### Computed distance to the site's neighbours and change in volume per atom of point defects in crystals that contain silicon

For 19 point defects in crystals that contain silicon, the distance to the site's neighbours and change in volume per atom given here were computed with PBEsol, using VASP 6.6.1.

| crystal | crystal structure | defect | mean distance to neighbours (Å) | change in volume (%) |
|---|---|---|---|---|
| BaPtSi3 | I4mm | K-doped, cell of 25 atoms | 3.321 | −0.8 |
| Mg8SiGe3 | Pm-3m | Sb-doped, cell of 24 atoms | 2.911 | 2.2 |
| ZrCuSi2 | P4/nmm | 25% Hf | 2.829 | −0.5 |
| TiSi | Cmmm | 12.5% Ge | 2.754 | 1.2 |
| Si3Sn | R3m | 16.7% Bi | 2.741 | 12.4 |
| NiRuSi2 | P2_1 | Au-doped, −2% biaxial strain in the (001) plane, cell of 32 atoms | 2.676 | 1.4 |
| Ti4AlSi3 | Pm | 8.33% Ga | 2.604 | 0.6 |
| NiSi | Pnma | 6.25% Ga, −0.5% biaxial strain in the (001) plane | 2.463 | 0.5 |
| Si5Ge4C | I-4m2 | 20% Ga | 2.460 | 1.1 |
| Si7Ge | R3m | Al-doped, cell of 32 atoms | 2.418 | 0.5 |
| Si4Ge | R3m | 16.7% Ga | 2.378 | 0.1 |
| Si4Ge3Sn5 | P3m1 | N-doped, cell of 36 atoms | 2.155 | −3.1 |
| Si3Ge | Cmcm | B-doped, cell of 32 atoms | 2.083 | −2.8 |
| SnSiO4 | Cmmm | 12.5% N | 2.058 | 1.7 |
| W2Si3C5 | P3m1 | 20% N | 2.027 | −2.1 |
| Si2N2O | Cmc2_1 | 8.33% Ga | 1.867 | 2.5 |
| SiGeO4 | P-42_1m | 6.25% N | 1.866 | 0.8 |
| ZrSi3O8 | C2 | N-doped, cell of 24 atoms | 1.695 | 2.2 |
| Si5SnN8 | Pm | O-doped, cell of 28 atoms | 1.662 | −0.8 |

Across these crystals, knowing the change in volume per atom says little about the distance to the site's neighbours. Of the crystals in the table, Si3Sn with 16.7% Bi has the largest change in volume per atom, at 12.4 %, and N-doped Si4Ge3Sn5 has the smallest, at −3.1 %.